# Calculated Debye temperature, longitudinal speed of sound, density and shear modulus for crystals that contain iridium

The table lists Debye temperature, longitudinal speed of sound, density and shear modulus for 17 crystals that contain iridium. All values were calculated with PET-MAD-S 1.6 in UPET 0.3.1.

```
crystal	elastic Debye temperature (K)	longitudinal speed of sound (km/s)	density (g/cm³)	shear modulus (GPa)
InIrAs (half-Heusler)	150.23	3.7	10.8	15
LiIn2Ir (Heusler)	261.33	4.0	10.5	42
Y4Zn2CuIr (R-3m)	264.85	4.1	7.2	35
Ir3TeSe5 (Cm)	265.29	4.0	9.9	47
PtIrMo6 (P-4m2)	328.57	4.9	13.0	78
NbAl2Ir (P4/mmm)	330.65	5.2	9.3	55
ZrIr3Si3Ge (Pm)	343.70	4.8	10.9	73
ZnIrRuSn (P4mm)	347.51	4.8	13.2	88
Cu3Ir (Cu3Au type)	348.73	4.7	13.0	75
TiIr4RuW2 (Pmm2)	349.79	4.8	18.2	121
PtIrSi2 (P2_1/m)	374.83	4.9	12.5	96
AlIr7 (Fm-3m)	385.98	4.8	20.2	161
AlIr2W (P4/mmm)	399.59	5.0	17.3	149
TiCu4Ir (F-43m)	406.09	5.2	11.0	88
NbIrRu2 (P4/mmm)	414.62	5.5	13.8	129
AlIrMo6 (Pm-3)	437.76	5.7	10.8	117
Ir2RuWO8 (Cmm2)	471.89	6.0	10.2	100
```

Debye temperature and shear modulus tend to rise together. Where the Debye temperature is higher, the shear modulus is mostly higher. Compare Ir2RuWO8 with AlIr7. Ir2RuWO8 has the higher Debye temperature (471.89 K against 385.98 K), but its shear modulus is lower (100 GPa against 161 GPa). TiCu4Ir against TiIr4RuW2 is likewise an exception. Debye temperature: 406.09 K for TiCu4Ir, 349.79 K for TiIr4RuW2. Shear modulus: 88 GPa for TiCu4Ir, 121 GPa for TiIr4RuW2. So TiCu4Ir has the higher Debye temperature but the lower shear modulus. For shear modulus, the top value is 161 GPa, for AlIr7. The bottom value is 15 GPa, for InIrAs. Split the table by whether the crystals contain tungsten. The 3 that do have a mean shear modulus of 123 GPa. The others average 78 GPa. Compare AlIr2W with TiCu4Ir. Debye temperature: 399.59 K and 406.09 K, nearly the same. Shear modulus: 149 GPa and 88 GPa, clearly different. Not every crystal here is known to be makeable. Some are only hypothetical.